Maximum shift of a host atom and gap between filled and empty levels of silicon vacancies in crystals that contain carbon

The table below lists the maximum shift of a host atom and gap between filled and empty levels of 12 silicon vacancies in crystals that contain carbon, calculated with PBE in VASP.

```json
[
  {"crystal": "SiSnC2", "crystal structure": "P-4m2", "defect": "Si vacancy, cell of 31 atoms", "max. shift of a host atom (Å)": 0.36, "gap between filled and empty levels (eV)": 0.00},
  {"crystal": "HfSiC2", "crystal structure": "R3m", "defect": "Si vacancy, cell of 27 atoms", "max. shift of a host atom (Å)": 0.54, "gap between filled and empty levels (eV)": 0.00},
  {"crystal": "SiC7", "crystal structure": "P-42m", "defect": "Si vacancy, −1% biaxial strain in the (001) plane, cell of 31 atoms", "max. shift of a host atom (Å)": 0.06, "gap between filled and empty levels (eV)": 0.00},
  {"crystal": "Si6GeC5", "crystal structure": "P31m", "defect": "Si vacancy (site 3 of 3), cell of 35 atoms", "max. shift of a host atom (Å)": 1.82, "gap between filled and empty levels (eV)": 0.04},
  {"crystal": "HfTi2Si3C6", "crystal structure": "P31m", "defect": "Si vacancy, cell of 35 atoms", "max. shift of a host atom (Å)": 0.45, "gap between filled and empty levels (eV)": 0.09},
  {"crystal": "Si2CN4", "crystal structure": "Aea2", "defect": "Si vacancy, cell of 27 atoms", "max. shift of a host atom (Å)": 1.13, "gap between filled and empty levels (eV)": 0.11},
  {"crystal": "Si7SnC8", "crystal structure": "Pm", "defect": "Si vacancy (site 1 of 7), cell of 31 atoms", "max. shift of a host atom (Å)": 0.30, "gap between filled and empty levels (eV)": 0.15},
  {"crystal": "TiSiC2", "crystal structure": "P3m1", "defect": "Si vacancy, cell of 35 atoms", "max. shift of a host atom (Å)": 0.40, "gap between filled and empty levels (eV)": 0.15},
  {"crystal": "HfTiSi2C4", "crystal structure": "P3m1", "defect": "Si vacancy (site 2 of 2), cell of 31 atoms", "max. shift of a host atom (Å)": 1.13, "gap between filled and empty levels (eV)": 0.23},
  {"crystal": "Si2SnC3", "crystal structure": "P3m1", "defect": "Si vacancy (site 2 of 2), cell of 23 atoms", "max. shift of a host atom (Å)": 0.38, "gap between filled and empty levels (eV)": 0.31},
  {"crystal": "SiC", "crystal structure": "P6_3mc", "defect": "Si vacancy (site 1 of 3), cell of 47 atoms", "max. shift of a host atom (Å)": 0.32, "gap between filled and empty levels (eV)": 0.43},
  {"crystal": "TiSi5C6", "crystal structure": "P3m1", "defect": "Si vacancy (site 1 of 5), cell of 47 atoms", "max. shift of a host atom (Å)": 0.36, "gap between filled and empty levels (eV)": 0.66}
]
```

No clear trend linked the maximum shift of a host atom to the gap between filled and empty levels in this set of crystals.